For a first look at crystals that contain iron, the table shows the volume per atom, maximum atomic spin moment and band gap on the k-point mesh of 7 of them, as calculated with PBE+U in VASP. Gaps under 0.1 eV are given as zero. The mean atomic mass only depends on which atoms are in the formula, so it is not part of the calculated results.

| crystal | mean atomic mass (u) | volume per atom (Å³) | max. spin moment of an atom (μB) | gap on the k-point mesh (eV) |
|---|---|---|---|---|
| Mn3FeAg2O8 (Pmc2_1) | 40 | 10.9 | 4.27 | 0.25 |
| GdFe6Si6 (P6/mmm) | 51 | 12.8 | 6.96 | 0.00 |
| CdFeF5 (P2_1/c) | 38 | 14.6 | 4.42 | 3.61 |
| Fe2SnF6 (P4_2/mnm) | 38 | 14.8 | 3.78 | 3.60 |
| Rb2KFe2F7 (I4/mmm) | 38 | 16.7 | 3.77 | 3.42 |
| KFeGeO4 (P31c) | 33 | 17.2 | 4.24 | 3.34 |
| Eu3Fe4Ge4 (Immm) | 88 | 19.4 | 6.70 | 0.00 |

The band gap on the k-point mesh and the mean atomic mass tend to move in opposite directions: where the band gap on the k-point mesh is larger, the mean atomic mass is mostly lower. Here is one case that does not fit: the band gap on the k-point mesh is 3.61 eV for CdFeF5 and 3.34 eV for KFeGeO4, while the mean atomic mass is 38 u for CdFeF5 and 33 u for KFeGeO4, so CdFeF5 has the higher mean atomic mass of the two.